**Mean nearest-neighbour distance, density and formation energy across a set of crystals that contain platinum**

The table gives calculated values of the mean nearest-neighbour distance, density and formation energy for 8 crystals that contain platinum. The calculations were done in UPET 0.3.1 with PET-OMat-S.

| crystal | mean nearest-neighbour distance (Å) | density (g/cm³) | formation energy (eV/atom) |
|---|---|---|---|
| PdPtS2 (Pmm2) | 2.33 | 7.919 | −0.419 |
| Pd4Pt2Si3 (Amm2) | 2.46 | 11.343 | −0.712 |
| PtSi (P2_13) | 2.46 | 12.057 | −0.444 |
| NiCu4Ag2Pt (P4/mmm) | 2.59 | 11.058 | 0.040 |
| Al6PtRh4Ir (P4/mmm) | 2.60 | 9.664 | −1.031 |
| MnFe2NiPt2 (P4/mmm) | 2.61 | 12.679 | −0.177 |
| DyFePt4 (P-6m2) | 2.72 | 15.486 | −0.567 |
| AgAu2Pt3 (Amm2) | 2.82 | 18.115 | 0.001 |

The density ranges from 7.919 g/cm³ for PdPtS2 up to 18.115 g/cm³ for AgAu2Pt3. There is a general tendency for the density and the mean nearest-neighbour distance to rise together, so a higher density usually comes with a larger mean nearest-neighbour distance. An exception is PtSi: its density is higher than that of Al6PtRh4Ir (12.057 g/cm³ against 9.664 g/cm³), yet its mean nearest-neighbour distance is smaller (2.46 Å against 2.60 Å).

Calculations like these do not show whether all of these crystals can actually be made, and some of them exist only on paper.